## Calculated maximum atomic spin moment and maximum gap near the Fermi level of antimony-doped crystals

The table below lists the maximum atomic spin moment and maximum gap near the Fermi level of 12 antimony-doped crystals, as calculated with PBE in SIESTA 5.4.2. All calculations start from geometries that had been relaxed with PBEsol.

```
crystal    crystal structure                      defect  max. spin moment of an atom (μB)  max. gap near the Fermi level (eV)
CaGeN2                 I-42d  Sb-doped, cell of 32 atoms                               0.1                               1.861
Na2GeO3               Cmc2_1  Sb-doped, cell of 36 atoms                               0.3                               1.815
GeSe2                   Fdd2  Sb-doped, cell of 36 atoms                               0.3                               0.610
ScInSi2O7                 C2  Sb-doped, cell of 33 atoms                               0.3                               1.973
Si3N4                 P6_3/m  Sb-doped, cell of 42 atoms                               0.3                               1.852
Si3GeO8                   C2  Sb-doped, cell of 24 atoms                               0.3                               2.681
CdTe             zinc blende  Sb-doped, cell of 32 atoms                               0.3                               0.872
SiO2                    Fddd  Sb-doped, cell of 36 atoms                               0.4                               3.601
Mg3Al2O6                 R3m  Sb-doped, cell of 44 atoms                               0.4                               1.657
MgTe                wurtzite  Sb-doped, cell of 36 atoms                               0.5                               2.196
Ga2CdS4                  I-4  Sb-doped, cell of 35 atoms                               0.5                               1.191
Zn6TeSeS4               P3m1  Sb-doped, cell of 36 atoms                               0.5                               0.409
```

At the upper end of the range of maximum gaps near the Fermi level stands Sb-doped SiO2 with 3.601 eV, and at the lower end Sb-doped Zn6TeSeS4 with 0.409 eV. Within this set, the maximum gap near the Fermi level does not follow the maximum atomic spin moment in any recognizable way. For the 4 crystals that contain silicon, the maximum gap near the Fermi level averages 2.527 eV. The other crystals have a mean value of 1.326 eV.